### Calculated band gaps for crystals of three elements

Here we have 9 crystals of three elements, and the table gives their band gaps as we calculate them with r2SCAN in GPAW. Before these calculations, we relax the crystal structures with a different method, PBE. We don't compute the mean atomic mass. It follows directly from the chemical formula.

```
crystal          structure  mean atomic mass (u)  band gap (eV)
AgPTe3                C2/m                 104.3           0.00
AlInO3    cubic perovskite                  38.0           0.00
RbLi2I3               Immm                  80.0           4.26
Al2CoNi               Pmm2                  42.9           0.00
Li4FeF7              F-43m                  18.0           2.96
GaAlP2                Ima2                  39.7           1.95
Sc3InO6                 Cm                  34.6           3.97
BaNi2As2            I4/mmm                  80.9           0.00
Cs3KBr4              Im-3m                  94.7           4.60
```

RbLi2I3 and BaNi2As2 have almost the same mean atomic mass, 80.0 u and 80.9 u, but their band gap differs clearly: 4.26 eV against 0.00 eV. In this table, mean atomic mass and band gap don't track each other in any clear way. Among these crystals, 3 contain aluminium. Their band gap averages 0.65 eV, compared with 2.63 eV for the others.